# Ionisation energy, mean nearest-neighbour distance, electron affinity and band gap, computed for films with (0001) faces that contain oxygen

Unnamed-code calculations with r2SCAN supplied the ionisation energy, mean nearest-neighbour distance, electron affinity and band gap of the 10 films with (0001) faces that contain oxygen tabulated below.

```
crystal        crystal structure    film  ionisation energy (eV)  mean nearest-neighbour distance (Å)  electron affinity (eV)  band gap (eV)
LaOF(0001)                  R-3m  13.4 Å                   5.791                                2.455                     1.3           4.47
LiNbO3(0001)                 R-3  14.2 Å                   7.010                                1.921                     2.6           4.44
TiZnO3(0001)                 R-3  13.8 Å                   6.587                                1.891                     3.0           3.54
TiCoO3(0001)                 R-3   9.3 Å                   4.518                                1.890                     3.5           1.06
InCu3O2(0001)               R-3m   6.5 Å                   4.805                                1.911                     3.8           1.05
TiNiO3(0001)                 R-3   9.2 Å                   5.455                                1.856                     3.8           1.61
GaInO3(0001)                 R-3   9.4 Å                   6.442                                1.980                     4.0           2.46
SiO2(0001)                P3_221   9.1 Å                   8.708                                1.583                     4.3           4.45
GeO2(0001)                P3_221  11.4 Å                   8.698                                1.734                     4.3           4.37
In2O3(0001)                 R-3c   9.8 Å                   6.554                                2.077                     4.6           1.96
```

Of the crystals listed, SiO2(0001) has the highest ionisation energy, 8.708 eV, and TiCoO3(0001) the lowest, 4.518 eV. A larger band gap goes, on the whole, with a higher ionisation energy. LaOF(0001) runs against this tendency: its band gap of 4.47 eV is larger than that of TiZnO3(0001) (3.54 eV), yet its ionisation energy, 5.791 eV, is lower than the 6.587 eV of TiZnO3(0001).